**Volume per atom, minimum direct gap and density of crystals of space group Cm**

Below are the volume per atom, minimum direct gap and density of 6 crystals of space group Cm. They were calculated with r2SCAN. The program was the unnamed code. Mean atomic mass comes directly from the formula. The calculations do not produce it.

| crystal | volume per atom (Å³) | minimum direct gap (eV) | mean atomic mass (u) | density (g/cm³) |
|---|---|---|---|---|
| In5As2P3 | 26.814 | 0.611 | 82 | 5.06 |
| Al2B4Sb2As3P | 17.898 | 0.745 | 50 | 4.61 |
| Si7Ge3 | 20.858 | 1.117 | 41 | 3.30 |
| CuAg2C3S3N3 | 20.525 | 2.745 | 38 | 3.06 |
| NbIn2SbO8 | 14.211 | 2.791 | 48 | 5.57 |
| Y2TiSiO7 | 13.873 | 4.938 | 33 | 3.98 |

Crystals with a higher mean atomic mass mostly have a higher density as well. In5As2P3 and NbIn2SbO8 form an exception. In5As2P3 has the higher mean atomic mass of the two, with 82 u against 48 u. Its density, however, is lower, with 5.06 g/cm³ against 5.57 g/cm³. In5As2P3 has heavier atoms than NbIn2SbO8. One might expect it to be denser. Yet its volume per atom is 26.814 Å³, while that of NbIn2SbO8 is 14.211 Å³. Because density is mean atomic mass over volume per atom, the extra room makes In5As2P3 less dense.